# Computed mean nearest-neighbour distance and surface energy for films with (001) faces

The table lists the calculated mean nearest-neighbour distance and surface energy of 10 films with (001) faces, obtained with MACE-MPA-0 in MACE 0.3.16.

```
crystal       crystal structure    film  mean nearest-neighbour distance (Å)  surface energy (J/m²)
BaZrS3(001)                Pnma  14.1 Å                               2.6021                    0.4
CuAg(001)                  C2/m   8.6 Å                               2.6110                    0.9
TiGe2(001)                 Fddd  13.2 Å                               2.6334                    1.4
CoMo2S4(001)               C2/m   5.4 Å                               2.2365                    1.4
ScGaO3(001)                C2/m  11.7 Å                               1.8922                    1.4
CoP(001)                   Pnma   8.2 Å                               2.1871                    1.6
NiSi(001)                  Pnma  13.7 Å                               2.2855                    1.9
NbSi2(001)               I4/mmm  12.3 Å                               2.6321                    1.9
VNi2(001)                  Immm   3.8 Å                               2.4764                    2.5
Co(001)                     fcc  15.7 Å                               2.4549                    2.6
```

In the table, the highest surface energy belongs to Co(001) (2.6 J/m²) and the lowest surface energy to BaZrS3(001) (0.4 J/m²). No clear relation between surface energy and mean nearest-neighbour distance appears in these data.